Calculated lattice parameter a and band gap of crystals of space group Pmm2 that contain oxygen

In the following table, 18 crystals of space group Pmm2 that contain oxygen are compared by their lattice parameter a and band gap, as calculated with rVV10 in the unnamed plane-wave code. The mean atomic mass is not a calculated result but follows directly from the chemical formula. It remains open, from calculations like these, whether each crystal can be made. Some of them exist only on paper.

```
crystal      a (Å)  mean atomic mass (u)  band gap (eV)
TaPb2BiO6   3.9749                    90           1.24
Ca2TaBiO6   3.9294                    57           1.41
NbPb2SbO6   4.0038                    73           0.63
NbSn2BiO6   3.9236                    64           1.53
HfTa2GeO8   3.4251                    62           0.85
TiCrBr2O2   3.4087                    49           0.00
WTe3O12     3.8037                    47           0.00
LaNbPb2O6   4.0386                    74           1.71
TiTaMo2O8   2.8991                    46           0.00
Cr3InCl4O4  3.9062                    40           0.91
SnPbO2      3.9797                    89           0.32
ZnGe3O4     4.0994                    43           0.97
TaFePb2O6   3.9851                    75           0.00
Sr2TaBiO6   4.0014                    66           1.68
LaTaPb2O6   4.0253                    83           1.68
ScTaPb2O6   4.0656                    74           2.48
Re3WO12     3.7747                    58           0.00
TiCrCl2O2   3.2854                    34           0.00
```

Averaged over the 3 crystals that contain titanium, the band gap is 0.00 eV. The remaining crystals give a mean of 1.03 eV. There is a general tendency for the lattice parameter a to be larger when the band gap is larger. Compared with NbPb2SbO6, NbSn2BiO6 has a larger band gap (1.53 eV versus 0.63 eV) but a smaller lattice parameter a (3.9236 Å versus 4.0038 Å), contrary to the general pattern. The comparison of HfTa2GeO8 with TaFePb2O6 also runs against the tendency. With a band gap of 0.85 eV, compared with 0.00 eV for TaFePb2O6, HfTa2GeO8 has the larger band gap of the two, but its lattice parameter a is smaller: 3.4251 Å against 3.9851 Å.